### Computed surface energy and mean nearest-neighbour distance across films with (100) faces

The table lists surface energy and mean nearest-neighbour distance for 10 films with (100) faces, calculated with PET-OMAD-S in UPET.

```
crystal	crystal structure	film	surface energy (J/m²)	mean nearest-neighbour distance (Å)
Cu2GeSe3(100)	Imm2	8.0 Å	0.329	2.35
NaMgAs(100)	P4/nmm	10.9 Å	0.631	2.72
Si2Ge2SnC(100)	I-4m2	5.5 Å	0.800	2.21
CuAu3Sn4(100)	C2/m	16.2 Å	0.956	2.67
ZrSiTe(100)	P4/nmm	3.7 Å	1.105	2.65
HfWO4(100)	P-1	5.0 Å	1.882	1.98
Ti2Mo3(100)	C2/m	19.0 Å	2.272	2.61
Nb2AsP(100)	Pmm2	5.1 Å	2.470	2.49
Sc3In2N5(100)	C2/m	4.7 Å	2.909	2.05
Ta2WMo2(100)	C2/m	19.4 Å	3.109	2.67
```

The surface energy is highest for Ta2WMo2(100), at 3.109 J/m², and lowest for Cu2GeSe3(100), at 0.329 J/m². The surface energy and the mean nearest-neighbour distance show no clear relation here.